## Calculated minimum direct gap, formation energy and volume per atom for crystals of space group C2/c

We ran PBEsol calculations in VASP for 17 crystals of space group C2/c. The table shows the resulting minimum direct gap, formation energy and volume per atom.

```
crystal    minimum direct gap (eV)  formation energy (eV/atom)  volume per atom (Å³)
YAl2N3                        2.25                      -1.315                 10.57
MgGeO3                        2.73                      -2.253                 10.90
CaZnSi2O6                     4.19                      -2.718                 11.12
Al2O3                         4.59                      -2.996                 11.70
LiNbO3                        3.67                      -2.634                 11.91
La2SO6                        5.02                      -2.852                 13.43
NaLiV2O6                      3.17                      -2.387                 13.47
FeP4                          0.92                      -0.484                 14.19
LiVO3                         3.15                      -2.406                 15.34
PbSeO4                        3.40                      -0.934                 15.57
Ba2TeO5                       2.45                      -2.148                 15.98
In2O3                         1.27                      -1.442                 17.57
SrC2S2N2                      3.75                      -0.473                 18.57
Hg2P3Cl                       1.61                      -0.231                 21.65
KFeS2                         0.60                      -0.851                 22.80
K2Sb4S7                       1.35                      -0.568                 26.49
KAlSe2                        2.68                      -1.102                 29.28
```

Where the minimum direct gap is larger, the formation energy is usually lower. SrC2S2N2 and Ba2TeO5 go against this tendency. SrC2S2N2 has the larger minimum direct gap (3.75 eV against 2.45 eV), but its formation energy is higher (-0.473 eV/atom against -2.148 eV/atom).